## Calculated defect formation energy, gap between filled and empty levels and maximum shift of a host atom for selenium vacancies in crystals that contain selenium

We calculated defect formation energy, gap between filled and empty levels and maximum shift of a host atom for 16 selenium vacancies in crystals that contain selenium with PBEsol, using VASP, and put the results in the table below.

| crystal | crystal structure | defect | defect formation energy (eV) | gap between filled and empty levels (eV) | max. shift of a host atom (Å) |
|---|---|---|---|---|---|
| Mg3Zn3Se5O | R3 | Se vacancy (site 2 of 3), cell of 23 atoms | 3.11 | 1.7 | 0.68 |
| Ga2In4Se5S | – | Se vacancy (site 4 of 5), sheet, cell of 35 atoms | 1.98 | 0.9 | 0.40 |
| Zn3Te2Se | I-4m2 | Se vacancy, cell of 29 atoms | 3.33 | 1.5 | 0.77 |
| Zn2Cd2Se3S | Pm | Se vacancy (site 3 of 3), cell of 31 atoms | 3.21 | 1.3 | 0.96 |
| Mo3Te2Se3S | – | Se vacancy (site 2 of 3), sheet, cell of 26 atoms | 2.84 | 0.9 | 0.09 |
| Zn6Te3Se2S | Pm | Se vacancy (site 1 of 2), cell of 23 atoms | 3.35 | 1.1 | 0.79 |
| Te5Se7 | P1 | Se vacancy (site 5 of 7), cell of 35 atoms | 0.97 | 0.0 | 0.45 |
| MgZnCd4Se6 | Cm | Se vacancy (site 5 of 6), cell of 35 atoms | 2.41 | 1.4 | 0.67 |
| MgSn2Pb3Se6 | P3m1 | Se vacancy (site 5 of 6), cell of 35 atoms | 2.10 | 0.1 | 0.16 |
| WSeS | – | Se vacancy, sheet, cell of 35 atoms | 2.52 | 1.3 | 0.14 |
| BiSb3Te3Se3 | – | Se vacancy (next to 2 Bi and 4 Sb), sheet, cell of 19 atoms | 1.92 | 0.3 | 0.21 |
| MgZnSe2 | P3m1 | Se vacancy (site 4 of 6), cell of 35 atoms | 3.66 | 1.3 | 0.37 |
| TiSeS | – | Se vacancy, sheet, cell of 35 atoms | 1.52 | 0.0 | 0.33 |
| Pb5Se2S3 | R-3m | Se vacancy, cell of 29 atoms | 2.14 | 0.2 | 0.11 |
| NaPt2Se3 | P6_3mc | Se vacancy (site 1 of 2), cell of 23 atoms | 2.73 | 0.0 | 0.49 |
| BiSbTeSe2 | – | Se vacancy (next to 2 Bi and 1 Sb), sheet, cell of 19 atoms | 1.36 | 0.4 | 0.16 |

Roughly speaking, crystals with a larger gap between filled and empty levels tend to have a higher defect formation energy too. One exception is the Se vacancy in Ga2In4Se5S against the Se vacancy in NaPt2Se3: the Se vacancy in Ga2In4Se5S has the larger gap between filled and empty levels (0.9 eV versus 0.0 eV), but its defect formation energy is lower, 1.98 eV versus 2.73 eV. The highest defect formation energy in the table belongs to the Se vacancy in MgZnSe2, at 3.66 eV, and the lowest to the Se vacancy in Te5Se7, at 0.97 eV. Take the 6 crystals that contain zinc: mean defect formation energy 3.18 eV. The others: mean defect formation energy 2.01 eV. The defect energies are for neutral defects, with atoms exchanged with the pure elements.